Here we compare mean nearest-neighbour distance and elastic constant C11 for 14 crystals of space group Fm-3m. The values come from calculations with r2SCAN, run in the unnamed plane-wave code.

```
crystal     mean nearest-neighbour distance (Å)  C11 (GPa)
KLaHf2O6                                 2.2249     373.51
K2TaBiO6                                 2.1711     363.15
BaTi2PbO6                                2.1467     315.60
MnFePt6                                  2.7574     315.03
Sr2FeRuO6                                2.1170     295.93
Sr2ZrPbO6                                2.2462     285.89
Ba2InOsO6                                2.1769     285.87
Ba2GaOsO6                                2.1568     257.81
NiCu6Pt                                  2.5626     222.53
MnZnF6                                   1.8297     208.45
Ca2LiReO6                                2.0405     183.95
SrMnF6                                   1.8797     141.32
Cs2ScInBr6                               2.9860      39.28
Rb2WCl6                                  2.6305      22.43
```

The largest mean nearest-neighbour distance belongs to Cs2ScInBr6 (2.9860 Å). The smallest mean nearest-neighbour distance belongs to MnZnF6 (1.8297 Å). Elastic constant C11 and mean nearest-neighbour distance do not follow each other in any clear way in this set. Compare BaTi2PbO6 with MnFePt6. Their elastic constant C11 values, 315.60 GPa and 315.03 GPa, nearly match. Their mean nearest-neighbour distance values, 2.1467 Å and 2.7574 Å, clearly do not.